Here 7 crystals that contain sulfur appear with their net spin moment per atom, formation energy and mean nearest-neighbour distance, each computed with vdW-DF-C09 using SIESTA 5.4.2.

```
crystal           net moment per atom (μB)  formation energy (eV/atom)  mean nearest-neighbour distance (Å)
VWTe2SeS (P3m1)                       0.14                      -0.479                                 2.55
VWTe2S2 (P3m1)                        0.12                      -0.594                                 2.51
MnSnS3 (R3m)                          0.55                      -0.645                                 2.46
FeSnS3 (R3m)                          0.27                      -0.521                                 2.42
VCrS4 (P-6m2)                         0.07                      -1.068                                 2.32
Sr2IrS2O2 (Imm2)                      0.00                      -1.741                                 2.28
FePS3 (C2/m)                          0.00                      -0.362                                 2.14
```

The table shows a tendency for the mean nearest-neighbour distance to increase with the net spin moment per atom. MnSnS3 breaks the pattern relative to VWTe2SeS. Its net spin moment per atom is larger (0.55 μB against 0.14 μB), and still its mean nearest-neighbour distance is smaller (2.46 Å against 2.55 Å).